Below are the elastic constant C33, mean nearest-neighbour distance and elastic constant C11 of 6 crystals of space group R3c. All values come from calculations with PBE in GPAW 26.7.0.

<table>
<tr><th>crystal</th><th>C33 (GPa)</th><th>mean nearest-neighbour distance (Å)</th><th>C11 (GPa)</th></tr>
<tr><td>GaInS3</td><td>114.9</td><td>2.455</td><td>123.2</td></tr>
<tr><td>AlInS3</td><td>130.9</td><td>2.445</td><td>143.3</td></tr>
<tr><td>MgTiO3</td><td>246.7</td><td>1.902</td><td>299.2</td></tr>
<tr><td>AlInO3</td><td>246.6</td><td>1.954</td><td>354.4</td></tr>
<tr><td>ScAlO3</td><td>254.2</td><td>1.931</td><td>364.5</td></tr>
<tr><td>MgSiO3</td><td>360.1</td><td>1.826</td><td>441.4</td></tr>
</table>

The mean nearest-neighbour distance mostly runs against the elastic constant C33: crystals with a higher elastic constant C33 generally show a smaller mean nearest-neighbour distance. Not every pair follows the tendency. ScAlO3 has the higher elastic constant C33 (254.2 GPa, compared with 246.7 GPa for MgTiO3), yet its mean nearest-neighbour distance is larger (1.931 Å, compared with 1.902 Å). No crystal in the table has a mean nearest-neighbour distance above that of GaInS3, which is 2.455 Å, and none has one below that of MgSiO3, which is 1.826 Å.